This table brings together 12 sheets that contain selenium and reports their effective electron mass, ionisation energy, energy above the bulk and minimum direct gap, which we compute with PBE+D3(BJ) in GPAW.

```
crystal            form  electron mass (mₑ)  ionisation energy (eV)  energy above the bulk (J/m²)  minimum direct gap (eV)
Ta2Se5         2 layers                0.35                   6.067                         0.318                    0.752
SnSe2          4 layers                0.32                   5.854                         0.374                    0.883
NbSe2Br2   single layer                0.95                   5.207                         0.300                    1.079
In3TeSeS       2 layers                0.17                   5.447                         0.289                    1.114
WMoSe4         4 layers                0.73                   4.886                         0.590                    1.167
HgSnSe2    single layer                0.37                   5.571                         0.465                    1.422
HfSeS          5 layers                0.39                   5.700                         0.442                    1.493
WMo2Se4S2  single layer                0.59                   5.381                         0.550                    1.609
Mo2SeS3    single layer                0.55                   5.725                         0.537                    1.689
W2MoSe2S4  single layer                0.49                   5.519                         0.552                    1.734
GaSe       single layer                0.16                   5.857                         0.299                    2.159
Al2SeS         2 layers                0.51                   5.805                         0.285                    2.516
```

On the whole, the effective electron mass falls as the ionisation energy rises: where the ionisation energy is higher, the effective electron mass is mostly smaller. One exception involves Al2SeS and In3TeSeS. Although Al2SeS has the higher ionisation energy, with 5.805 eV against 5.447 eV, its effective electron mass of 0.51 mₑ is larger than that of In3TeSeS, 0.17 mₑ.